### Volume per atom and density for crystals that contain nitrogen

Calculated volume per atom and density of 14 crystals that contain nitrogen are given below. Method: PBE. Program: VASP. Mean atomic masses are taken from the formulas, not from the calculations.

```
crystal  structure  mean atomic mass (u)  volume per atom (Å³)  density (g/cm³)
SiB4N        P-6m2                    14                  8.91              2.7
ScAlN2        Pmmm                    25                 17.20              2.4
Si5N            Cm                    26                 16.69              2.6
MgTi2N3      P-3m1                    27                  9.77              4.6
GaAlN2        R-3m                    31                  9.08              5.7
ZnGe2N4       Imm2                    38                 11.59              5.5
Y5AlN6      P4/mmm                    46                 13.98              5.5
Ga3AsN2      I-4m2                    52                 15.13              5.7
YAuC2N2        P-1                    56                 16.09              5.8
RbGeN         Immm                    57                 28.66              3.3
Ge4N         Pm-3m                    61                 17.36              5.8
TaN      NiAs type                    97                 10.92             14.8
Tb2N      P4_2/nmc                   111                 25.79              7.1
Hf2TaN2       R-3m                   113                 14.08             13.3
```

TaN has the highest density in the table (14.8 g/cm³), ScAlN2 the lowest (2.4 g/cm³). The table shows a tendency toward a higher mean atomic mass in crystals with a higher density. One exception: GaAlN2, with density 5.7 g/cm³, has a mean atomic mass of 31 u, while RbGeN, with density 3.3 g/cm³, has 57 u. So GaAlN2 has the higher density but its mean atomic mass is lower. Larger volume per atom makes RbGeN less dense than GaAlN2: 28.66 Å³ against 9.08 Å³. This outweighs the heavier atoms of RbGeN, since density is mean atomic mass over volume per atom.